For 11 crystals of three elements, the volume per atom, formation energy and density were calculated with PBEsol. The calculations were done in VASP. The table shows the results. Unlike the other values, the mean atomic mass is not a result of the calculations. It is taken from the formula.

| crystal | structure | volume per atom (Å³) | formation energy (eV/atom) | mean atomic mass (u) | density (g/cm³) |
|---|---|---|---|---|---|
| Li2SO | P6_3mc | 12.06 | −1.1660 | 15.5 | 2.132 |
| Mg6SnP | Amm2 | 21.61 | −0.1083 | 36.9 | 2.838 |
| Li3Fe3Se4 | Cm | 17.54 | −0.4260 | 50.4 | 4.774 |
| ScGaN2 | I4_1/amd | 10.45 | −1.0852 | 35.7 | 5.671 |
| ErVO4 | I-4m2 | 13.03 | −2.6656 | 47.0 | 5.996 |
| Al4NiAg3 | R3 | 15.09 | −0.1739 | 61.3 | 6.742 |
| Ga2InBi3 | P-3m1 | 26.40 | 0.0966 | 146.9 | 9.238 |
| Cu5Au3Sn8 | P-3m1 | 19.80 | −0.1341 | 116.1 | 9.738 |
| Ta2Cu5Rh | Amm2 | 13.30 | 0.0230 | 97.8 | 12.213 |
| LuPt2Si2 | I4/mmm | 16.49 | −1.0071 | 124.3 | 12.513 |
| Ta4C3N | Fmm2 | 11.15 | −0.5436 | 96.7 | 14.408 |

Crystals with a higher formation energy tend to have a larger volume per atom as well. This is a general trend and not a strict rule. The trend does not hold for Ta2Cu5Rh and Li3Fe3Se4. Ta2Cu5Rh has a formation energy of 0.0230 eV/atom, while Li3Fe3Se4 has −0.4260 eV/atom. However, Ta2Cu5Rh has a volume per atom of 13.30 Å³, which is smaller than the 17.54 Å³ of Li3Fe3Se4. Among these crystals, the volume per atom is largest for Ga2InBi3, with 26.40 Å³. It is smallest for ScGaN2, with 10.45 Å³.